I ran MACE-MPA-0 calculations in MACE on 8 crystals that contain niobium to get their density and volume per atom. The table gives the results. Unlike the other columns, the mean atomic mass needs no calculation, since the formula fixes it.

```
crystal        structure  density (g/cm³)  volume per atom (Å³)  mean atomic mass (u)
Zr3NbO8             Pmm2             5.96                11.491                    41
LiNbO3              P4mm             3.66                13.427                    30
La3YTa2Nb2O16         C2             6.56                13.816                    55
NbAl2Co            I-4m2             5.80                14.730                    51
Sr4NbRhO8           C2/m             5.43                14.740                    48
Sr2NbSbO6           I4/m             5.45                14.802                    49
Hf3Nb2S10         I4/mmm             5.89                19.575                    69
Hf2Nb              P-3m1            11.78                21.135                   150
```

Hf2Nb has the largest volume per atom in the table, 21.135 Å³, and Zr3NbO8 the smallest, 11.491 Å³. As a rule, a higher mean atomic mass goes with a larger volume per atom in this table. An exception I find is La3YTa2Nb2O16, whose mean atomic mass (55 u) is higher than that of Sr4NbRhO8 (48 u) while its volume per atom (13.816 Å³) is smaller than that of Sr4NbRhO8 (14.740 Å³). The 5 crystals that contain oxygen have a mean volume per atom of 13.655 Å³, the others one of 18.480 Å³.